# Crystals of space group I-4m2: band gaps

This table covers band gaps for 8 crystals of space group I-4m2. The numbers come from calculations. They were run in VASP with optB86b-vdW. Before these calculations, the structures were relaxed. The method for that step was r2SCAN. The atomic mass column needs no calculation. The formula fixes it.

| crystal | band gap (eV) | mean atomic mass (u) |
|---|---|---|
| Al2BAsP2 | 0.762 | 33.61 |
| Li2MgZrO4 | 3.165 | 24.18 |
| Zn5TeS4 | 1.022 | 58.27 |
| GeBi2Te2S2 | 0.000 | 115.70 |
| Ga2InSb2As | 0.000 | 95.45 |
| Mg5Te4S | 2.200 | 66.40 |
| GeAs2Te2S2 | 0.000 | 77.40 |
| Ga5In3Sb8 | 0.000 | 104.20 |

Compare the band gap with the mean atomic mass. Crystals with a larger band gap mostly have a lower mean atomic mass. This is a tendency, not a rule. Mg5Te4S and Al2BAsP2 break this trend. Mg5Te4S has the larger band gap of the two, 2.200 eV against 0.762 eV. Yet its mean atomic mass is higher: 66.40 u against 33.61 u. Consider the crystals that contain arsenic. There are 3 of them. On average their band gap is 0.254 eV, against 1.277 eV for the others.